# Mean nearest-neighbour distance, shear modulus and bulk modulus of crystals of three elements

Calculations with MACE-MPA-0, carried out in MACE 0.3.16, yielded the mean nearest-neighbour distance, shear modulus and bulk modulus of the 17 crystals of three elements shown in the table. The column of mean atomic mass is taken from the formulae and does not depend on the calculations.

```
crystal            mean nearest-neighbour distance (Å)  mean atomic mass (u)  shear modulus (GPa)  bulk modulus (GPa)
Mn2HgS3 (P3m1)                                   2.471                    68                11.29               37.76
HfWO5 (Pmc2_1)                                   1.873                    63                20.82               34.67
Al2InSb3 (P3m1)                                  2.708                    89                21.52               46.44
Ba3GeSe4 (Pm-3m)                                 3.245                   100                22.45               43.24
Zn3CdO4 (P-4m2)                                  2.037                    47                32.33              114.73
LaMgSi (I4_1md)                                  2.842                    64                32.41               58.61
NiAg2Ru (R3m)                                    2.634                    94                47.64              131.95
Si2GeC (Pmn2_1)                                  2.027                    35                48.34              123.73
Al4NiPt (I422)                                   2.568                    60                52.51              135.98
Sc3AlO6 (R3)                                     1.990                    26                89.80              177.82
Pt4SbP7 (R3)                                     2.305                    93                91.05              171.96
Mg5ZnO6 (P4/mmm)                                 2.124                    24               102.68              152.30
BPC2 (P222_1)                                    1.708                    16               107.33              164.01
FeCo3B4 (Cm)                                     1.976                    34               128.39              245.94
HfCo3C2 (P6/mmm)                                 2.115                    63               168.56              316.32
LuTaN2 (P6_3/mmc)                                2.247                    96               199.07              320.10
ZrVB4 (Immm)                                     1.986                    31               207.10              235.43
```

Values of mean nearest-neighbour distance extend from 1.708 Å, calculated for BPC2, up to 3.245 Å, calculated for Ba3GeSe4. A higher mean atomic mass is in general accompanied by a larger mean nearest-neighbour distance. One departure is seen for HfWO5, whose mean atomic mass of 63 u is higher than the 24 u of Mg5ZnO6, while its mean nearest-neighbour distance of 1.873 Å is smaller than the 2.124 Å of Mg5ZnO6. Although the mean atomic mass is almost equal for LaMgSi (64 u) and HfCo3C2 (63 u), the mean nearest-neighbour distance differs markedly, being 2.842 Å and 2.115 Å respectively.